**Table of mean nearest-neighbour distance, formation energy and minimum direct gap for crystals of space group I4/m**

The table lists the mean nearest-neighbour distance, formation energy and minimum direct gap of 8 crystals of space group I4/m, as calculated with HSE06 in the unnamed code. The mean atomic mass column follows directly from the formula, not from the calculations.

\begin{tabular}{lrrrr}
\hline
crystal & mean nearest-neighbour distance (Å) & mean atomic mass (u) & formation energy (eV/atom) & minimum direct gap (eV) \\
\hline
Sr5TeSe4 & 3.11 & 88.2 & -2.19 & 3.3 \\
Ba4PbO5 & 2.69 & 83.7 & -2.22 & 3.5 \\
Ba4CdO5 & 2.54 & 74.2 & -2.20 & 3.5 \\
ScTaPb2O6 & 2.13 & 73.6 & -2.41 & 3.5 \\
Ba4SrO5 & 2.66 & 71.7 & -2.58 & 3.5 \\
Ba4CaO5 & 2.57 & 66.9 & -2.59 & 3.5 \\
Ba4MgO5 & 2.42 & 65.4 & -2.41 & 3.7 \\
Sr2ZnWO6 & 2.06 & 52.0 & -2.50 & 4.8 \\
\hline
\end{tabular}

A tendency is seen for the mean nearest-neighbour distance to be smaller in crystals whose minimum direct gap is larger. An exception is Ba4MgO5: its minimum direct gap is larger than that of ScTaPb2O6 (3.7 eV against 3.5 eV), yet its mean nearest-neighbour distance is larger (2.42 Å against 2.13 Å). The mean nearest-neighbour distance rises steadily in the series Ba4MgO5 2.42 Å, Ba4CaO5 2.57 Å, Ba4SrO5 2.66 Å, in which a single element is replaced by the next one down its group.